The table below lists the densities of states near the Fermi level of 11 crystals of three elements, as calculated with PBEsol in GPAW. Unlike the other columns, the mean atomic mass is not calculated but obtained from the formula of each crystal.

```
crystal,structure,mean atomic mass (u),DOS within 0.2 eV of the Fermi level (states/eV per atom)
FeSnAs,Pmn2_1,83.2,0.7
TiNi2Sn,Heusler,71.0,0.6
HfTiSe4,R-3m,90.4,0.6
HfPtGe2,Pmn2_1,129.7,0.4
TiNiSi4,F222,36.5,0.6
P2TeSe,R-3m,67.1,0.5
HfSnS4,Cmmm,70.9,0.1
Nb3MoO6,R3,47.1,0.6
Ta2NbN3,P-6,82.8,0.1
AlCuAg2,P3m1,76.6,0.2
ZrHf3N4,C2/m,85.3,0.3
```

No clear tendency links the mean atomic mass with the density of states near the Fermi level in this set of crystals. With mean atomic masses of 83.2 u and 82.8 u, FeSnAs and Ta2NbN3 are almost alike in this respect, yet the density of states near the Fermi level is 0.7 states/eV per atom for the one and 0.1 states/eV per atom for the other. The 3 crystals that contain titanium have a mean density of states near the Fermi level of 0.6 states/eV per atom, the others one of 0.4 states/eV per atom.